Formation energy and lattice parameter a in crystals of space group P4/nmm that contain antimony

Calculated with LDA in the unnamed code: formation energy and lattice parameter a of 6 crystals of space group P4/nmm that contain antimony.

| crystal | formation energy (eV/atom) | a (Å) |
|---|---|---|
| LiAuSb | -0.20 | 4.596 |
| AuPdSb | -0.09 | 4.524 |
| CdAuSb | 0.06 | 5.066 |
| GaAuSb | 0.07 | 5.184 |
| AgAuSb | 0.13 | 4.616 |
| CuAuSb | 0.16 | 4.540 |

Of all entries, GaAuSb shows the largest lattice parameter a (5.184 Å) and AuPdSb the smallest (4.524 Å). Sorting by lattice parameter a does not bring out any clear order in formation energy. Compare AuPdSb (lattice parameter a 4.524 Å, formation energy -0.09 eV/atom) with CuAuSb (lattice parameter a 4.540 Å, formation energy 0.16 eV/atom). Close in the first, clearly apart in the second.